The band gaps shown here were calculated for 6 crystals of space group P-6m2 that contain nitrogen with GPAW 26.7.0 at the RPBE+D3 level. Before these calculations, the structures were relaxed with PBE+D3(BJ). The mean atomic masses were not computed but derived from the formulas.

| crystal | band gap (eV) | mean atomic mass (u) |
|---|---|---|
| AlB5N6 | 2.44 | 14 |
| AlGa5N6 | 1.57 | 38 |
| GaBAsN | 0.67 | 42 |
| AlBAsN | 0.62 | 32 |
| InBAsN | 0.55 | 54 |
| AlIn5N6 | 0.00 | 57 |

A higher mean atomic mass tends to come with a smaller band gap. Compare AlGa5N6 and AlBAsN. With 38 u, the mean atomic mass of AlGa5N6 is higher than the 32 u of AlBAsN, yet its band gap, 1.57 eV, is larger than 0.62 eV. In AlBAsN 0.62 eV, GaBAsN 0.67 eV, InBAsN 0.55 eV, the band gap does not follow a single direction along the group. No crystal in the table exceeds the band gap of AlB5N6, 2.44 eV, and none falls below that of AlIn5N6, 0.00 eV.